Densities of states near the Fermi level for a set of crystals that contain arsenic

Calculations with PBEsol in VASP gave the densities of states near the Fermi level of 7 crystals that contain arsenic, which are listed in the table. No calculation was needed for the mean atomic mass, which followed from the formula.

\begin{tabular}{lrr}
\hline
crystal & mean atomic mass (u) & DOS within 0.2 eV of the Fermi level (states/eV per atom) \\
\hline
AlGa3As3N (Pm) & 59.37 & 0.038 \\
Cu3AsS4 (P-43m) & 49.23 & 0.308 \\
PtAs2O6 (P-31m) & 48.99 & 0.362 \\
K2InAs (P6\_3/mmc) & 66.98 & 0.411 \\
CoAgSi2As2 (R3m) & 62.14 & 0.446 \\
CsLa2AsC (P4mm) & 99.53 & 0.573 \\
MnCr3As4 (P2/m) & 63.83 & 0.649 \\
\hline
\end{tabular}

Of all entries, MnCr3As4 had the highest density of states near the Fermi level, at 0.649 states/eV per atom, and AlGa3As3N the lowest, at 0.038 states/eV per atom. In most pairs of crystals, the one with the higher mean atomic mass also had the higher density of states near the Fermi level. An example that did not follow was AlGa3As3N against PtAs2O6. The mean atomic mass was 59.37 u for AlGa3As3N and 48.99 u for PtAs2O6, yet the density of states near the Fermi level of AlGa3As3N (0.038 states/eV per atom) was lower than that of PtAs2O6 (0.362 states/eV per atom).